This table holds calculated maximum gap near the Fermi level and change in volume per atom of 9 point defects in crystals that contain phosphorus. Method: PBEsol, program: GPAW.

```
crystal	crystal structure	defect	max. gap near the Fermi level (eV)	change in volume (%)
Al4AsP3	Pm	25% Zn	1.3	-1.2
Al2PN	Cm	16.7% Zn	1.1	-0.3
Ga3InP4	P-43m	6.25% Si	1.0	0.5
Al3AsP2	C222	12.5% Se	1.1	0.5
Al2AsP	R3m	14.3% Ge, −1.2% biaxial strain in the (0001) plane	0.8	0.8
AlGa3As3P	Cm	16.7% Ge	0.5	1.2
Mg2PBr	Cm	25% Se, −3% biaxial strain in the (11-20) plane	0.4	1.4
NiSi3P4	I-42m	Au-doped, cell of 32 atoms	0.3	1.9
CdGeP2	I-42d	25% In	0.5	2.1
```

Crystals with a larger change in volume per atom mostly have a smaller maximum gap near the Fermi level. CdGeP2 with 25% In does not fit this trend. Its change in volume per atom is larger than that of Mg2PBr with 25% Se (2.1 % against 1.4 %), yet its maximum gap near the Fermi level is larger (0.5 eV against 0.4 eV). Of all crystals here, CdGeP2 with 25% In has the largest change in volume per atom and Al4AsP3 with 25% Zn the smallest. Mean change in volume per atom: 0.2 % for the 5 crystals that contain aluminium, 1.5 % for the rest.